**Computed elastic constant C12, elastic constant C13 and volume per atom of crystals of space group P3m1**

The following elastic constant C12, elastic constant C13 and volume per atom of 16 crystals of space group P3m1 were calculated with UPET at the PET-MAD-S 1.6 level.

```
crystal	C12 (GPa)	C13 (GPa)	volume per atom (Å³)
Cd2HgTe3	31	27.0	35.31
Al2GaInSb4	33	23.5	30.68
CdHg2Se3	38	33.3	29.47
HgSnPbSe3	55	38.4	26.83
HgPb2SeS2	74	43.8	25.70
Ga2InSbP2	36	36.1	24.59
Be2Cd2HgSe5	37	37.1	24.14
Ga3In3AsP5	44	35.1	23.35
AgAuPdSn2	98	70.5	20.78
Al2BSbP2	47	37.2	19.85
ZrHfW2C2	118	139.5	14.05
Ga2InN3	105	86.7	12.75
NbGaN2	148	135.1	12.29
Zr3Mo3C2N4	134	186.7	11.51
HfW2MoN4	197	214.9	10.44
Ta2W2MoN5	188	171.6	10.39
```

Among these crystals, the largest volume per atom belongs to Cd2HgTe3 and the smallest volume per atom to Ta2W2MoN5. In general, the volume per atom is smaller where the elastic constant C13 is higher. The tendency does not hold for HgSnPbSe3 and Ga3In3AsP5. With a higher elastic constant C13 (38.4 GPa against 35.1 GPa), HgSnPbSe3 still has a larger volume per atom (26.83 Å³ against 23.35 Å³). Averaged over the 5 crystals that contain nitrogen, the volume per atom is 11.48 Å³, compared with 24.98 Å³ for the rest.